For 7 point defects in crystals that contain bismuth, the table gives the maximum gap near the Fermi level and maximum atomic spin moment calculated with HSEsol in VASP. Before these calculations, all structures were relaxed with PBE.

\begin{tabular}{lrrrr}
\hline
crystal & crystal structure & defect & max. gap near the Fermi level (eV) & max. spin moment of an atom (μB) \\
\hline
KBiS2 & R-3m & Bi-on-K antisite, cell of 28 atoms & 1.67 & 0.00 \\
Bi2Te2S & – & Te-on-Bi antisite, sheet, cell of 35 atoms & 1.00 & 0.07 \\
Bi2Se3 & – & Bi vacancy, sheet, cell of 34 atoms & 1.28 & 0.23 \\
Cs2AgBiCl6 & Fm-3m & Si-doped, cell of 40 atoms & 2.61 & 0.26 \\
Bi2Te2Se & – & Bi-on-Te antisite, sheet, cell of 35 atoms & 0.92 & 0.27 \\
BiFeO3 & R3c & Bi vacancy, cell of 29 atoms & 0.61 & 4.11 \\
BiSbSe3 & – & 25\% Mn, sheet & 0.90 & 4.19 \\
\hline
\end{tabular}

Of all entries, Si-doped Cs2AgBiCl6 has the largest maximum gap near the Fermi level, at 2.61 eV, and the Bi vacancy in BiFeO3 the smallest, at 0.61 eV. Maximum gap near the Fermi level and maximum atomic spin moment tend to move in opposite directions here: a larger maximum atomic spin moment mostly comes with a smaller maximum gap near the Fermi level. Against the tendency, Si-doped Cs2AgBiCl6 has a larger maximum atomic spin moment than the Te-on-Bi antisite in Bi2Te2S (0.26 μB against 0.07 μB) and still a maximum gap near the Fermi level that is larger, 2.61 eV against 1.00 eV.